**Results for sheets that contain antimony: electron affinity and layer spacing**

Here you'll find 6 sheets that contain antimony. For each, the electron affinity and layer spacing were calculated with r2SCAN+D4 in VASP.

| crystal | form | electron affinity (eV) | layer spacing (Å) |
|---|---|---|---|
| Sb2Te2Se | 2 layers | 4.322 | 10.2015 |
| BiSbTe3 | 2 layers | 4.395 | 10.5099 |
| Bi2Sb2Te3Se3 | 2 layers | 4.610 | 10.1080 |
| Sb2TeSe2 | 3 layers | 4.674 | 9.9116 |
| Sb2Se3 | 3 layers | 4.878 | 9.7420 |
| Sb2S3 | 3 layers | 5.074 | 9.3220 |

The largest electron affinity in the table belongs to Sb2S3, at 5.074 eV, and the smallest electron affinity belongs to Sb2Te2Se, at 4.322 eV. In most cases, the crystals with a larger electron affinity show a smaller layer spacing. Compare BiSbTe3 with Sb2Te2Se. Although the electron affinity of BiSbTe3 is larger (4.395 eV against 4.322 eV), its layer spacing is larger, at 10.5099 Å against 10.2015 Å.